For 8 crystals of space group Pmm2, the Young's modulus, density and lattice parameter c were calculated in VASP 6.6.1 at the r2SCAN level and are listed below. No calculation is behind the mean atomic mass. It is fixed by the formula.

```
crystal   Young's modulus (GPa)  mean atomic mass (u)  density (g/cm³)  c (Å)
Al4As3P                  117.79                    45              3.4  5.618
Al4Sb3P                   91.04                    63              3.9  5.983
GaInAsP                  100.77                    73              5.0  5.821
Ga4As3P                  124.76                    67              5.0  5.604
Ga4SbAs3                 108.15                    78              5.4  5.767
In4SbP2N                  83.04                    82              5.5  5.731
Hg4TeSe3                  36.54                   146              7.8  6.279
LuZrHf2                  140.46                   156             10.9  5.685
```

The highest Young's modulus in the table belongs to LuZrHf2 (140.46 GPa), the lowest to Hg4TeSe3 (36.54 GPa). By and large, Young's modulus decreases as lattice parameter c increases across these crystals. One exception: GaInAsP has the larger lattice parameter c (5.821 Å against 5.731 Å for In4SbP2N), yet its Young's modulus (100.77 GPa) is higher than that of In4SbP2N (83.04 GPa).